Consider the following 7 crystals with the rock-salt structure that contain oxygen. Their lattice parameter a, maximum zone-centre phonon frequency without LO shift and density of states near the Fermi level were calculated using VASP 6.6.1 at the PBE level, and the results are given in the table.

\begin{tabular}{lrrr}
\hline
crystal & a (Å) & max. phonon at Γ, no LO shift (cm⁻¹) & DOS within 0.2 eV of the Fermi level (states/eV per atom) \\
\hline
SmO & 5.036 & 268.0 & 3.4 \\
TiO & 4.285 & 388.7 & 0.6 \\
CoO & 4.243 & 174.1 & 2.1 \\
CdO & 4.783 & 234.6 & 0.0 \\
NiO & 4.213 & 205.6 & 0.6 \\
CuO & 4.246 & 345.8 & 0.8 \\
LaO & 5.159 & 324.5 & 0.5 \\
\hline
\end{tabular}

Knowing the density of states near the Fermi level of a crystal in this table tells us little about its lattice parameter a. The highest density of states near the Fermi level in the table belongs to SmO, at 3.4 states/eV per atom, and the lowest to CdO, at 0.0 states/eV per atom.